Crystals that contain iron: calculated mean nearest-neighbour distance and density

The values of mean nearest-neighbour distance and density below were calculated, not measured. They cover 14 crystals that contain iron and were obtained with MACE-MPA-0 in MACE 0.3.16. Unlike the other columns, the mean atomic mass follows from the formula and was not calculated.

| crystal | mean nearest-neighbour distance (Å) | density (g/cm³) | mean atomic mass (u) |
|---|---|---|---|
| Fe3Pt2 (C2/m) | 2.62 | 13.4 | 111.54 |
| MnAl2FeSn2 (P-4m2) | 2.60 | 6.4 | 67.03 |
| HfFeCoNi (P4mm) | 2.59 | 10.6 | 87.99 |
| FeNi2Pd (Pmm2) | 2.55 | 9.3 | 69.91 |
| MnFe3Ni4 (I4/mmm) | 2.53 | 8.3 | 57.16 |
| FeNi2Rh (F-43m) | 2.52 | 9.3 | 69.04 |
| MnFeCo2Ni4 (Pmm2) | 2.49 | 8.5 | 57.93 |
| GaFe3Co4 (P4/mmm) | 2.47 | 8.3 | 59.12 |
| Fe3Si (Fm-3m) | 2.44 | 7.3 | 48.91 |
| FeSe2 (Pa-3) | 2.39 | 7.4 | 71.26 |
| NbFePb2O6 (P4/mmm) | 2.15 | 8.2 | 65.91 |
| La3Al2FeO9 (P4/mmm) | 2.07 | 6.5 | 44.70 |
| FeNiB2 (I4_1md) | 1.95 | 7.2 | 34.04 |
| CrFeCo2N4 (Cm) | 1.80 | 6.1 | 35.22 |

Fe3Pt2 has the largest mean nearest-neighbour distance in the table, at 2.62 Å. CrFeCo2N4 has the smallest, at 1.80 Å. Crystals with a higher mean atomic mass mostly have a larger mean nearest-neighbour distance as well. One exception involves FeSe2 and MnFe3Ni4. Of the two, FeSe2 has the higher mean atomic mass, 71.26 u to 57.16 u. Its mean nearest-neighbour distance, at 2.39 Å, is smaller than the 2.53 Å of MnFe3Ni4.